The numbers in this table are calculated, not measured: formation energy and mean nearest-neighbour distance for 10 crystals of space group P3m1, from r2SCAN+D3(BJ) runs in VASP.

\begin{tabular}{lrr}
\hline
crystal & formation energy (eV/atom) & mean nearest-neighbour distance (Å) \\
\hline
W2SeS3 & -0.8813 & 2.427 \\
ScInTe3 & -0.7162 & 2.806 \\
TiMoTe2Se2 & -0.7113 & 2.611 \\
In8TeSe4S3 & -0.6497 & 2.625 \\
TiReTe2S2 & -0.5851 & 2.519 \\
ReMoSe2S2 & -0.5742 & 2.436 \\
NbPt2Te3Se3 & -0.4893 & 2.620 \\
Bi5SbTe5Se4 & -0.3046 & 2.991 \\
Sb8TeSe3 & -0.0877 & 2.896 \\
Ge3C & 0.5298 & 2.140 \\
\hline
\end{tabular}

Sorting by mean nearest-neighbour distance leaves the formation energy column without any clear trend. Mean formation energy: -0.6726 eV/atom for the 4 crystals that contain sulfur, -0.2965 eV/atom for all others.